Elastic constant C33, estimated Vickers hardness and maximum zone-centre phonon frequency without LO shift computed for a set of crystals of space group I-4

The values of elastic constant C33, estimated Vickers hardness and maximum zone-centre phonon frequency without LO shift shown here for 6 crystals of space group I-4 were obtained from calculations with r2SCAN, run in the unnamed code.

| crystal | C33 (GPa) | estimated Vickers hardness (GPa) | max. phonon at Γ, no LO shift (cm⁻¹) |
|---|---|---|---|
| GeSn5N8 | 152 | 7.8 | 765.92 |
| Al5Sb4As | 91 | 5.2 | 327.89 |
| Ga5AsP4 | 137 | 8.4 | 388.65 |
| Al5AsN4 | 259 | 14.8 | 674.23 |
| In5AsP4 | 95 | 5.0 | 337.52 |
| Al5AsP4 | 133 | 7.6 | 435.33 |

As a rule, though not without exceptions, the estimated Vickers hardness is higher for crystals whose elastic constant C33 is higher. The tendency does not hold for GeSn5N8 and Ga5AsP4. Although the elastic constant C33 of GeSn5N8 is higher (152 GPa compared with 137 GPa), its estimated Vickers hardness of 7.8 GPa is lower than the 8.4 GPa of Ga5AsP4. In elastic constant C33, the table spans from Al5Sb4As, at 91 GPa, up to Al5AsN4, at 259 GPa.